## Computed values of surface energy and mean nearest-neighbour distance for films that contain tin

This table contains 8 films that contain tin together with their surface energy and mean nearest-neighbour distance. None of the values were taken from elsewhere, since I calculated all of them with SevenNet-0+D3(BJ) in SevenNet 0.13.0.

```
crystal	crystal structure	film	surface energy (J/m²)	mean nearest-neighbour distance (Å)
SnO2(101)	rutile	13.3 Å	1.6	2.05
GeSnO4(001)	P2_1/c	10.3 Å	1.5	1.90
Sr2HfSnO6(100)	I4/m	8.7 Å	1.4	2.12
HfSnO4(100)	Cmmm	13.6 Å	1.2	2.04
Sr2TiSnO6(100)	I4/m	5.6 Å	1.1	2.02
SrSnN2(100)	P4/nmm	8.0 Å	1.0	2.18
MgSnP2(110)	I-42d	6.3 Å	0.8	2.49
SnS2(110)	Pa-3	6.8 Å	0.2	2.41
```

At the top of the range for surface energy is SnO2(101) with 1.6 J/m², and at the bottom is SnS2(110) with 0.2 J/m². When I compared the surface energy with the mean nearest-neighbour distance, a higher surface energy was most of the time linked to a smaller mean nearest-neighbour distance. An example that breaks the pattern is SnO2(101) compared with Sr2TiSnO6(100). Its surface energy (1.6 J/m²) is higher than that of Sr2TiSnO6(100) (1.1 J/m²), and still its mean nearest-neighbour distance (2.05 Å) is larger than the 2.02 Å of Sr2TiSnO6(100). For the 5 crystals that contain oxygen, I got a mean surface energy of 1.4 J/m², compared with 0.7 J/m² for all other crystals in the table.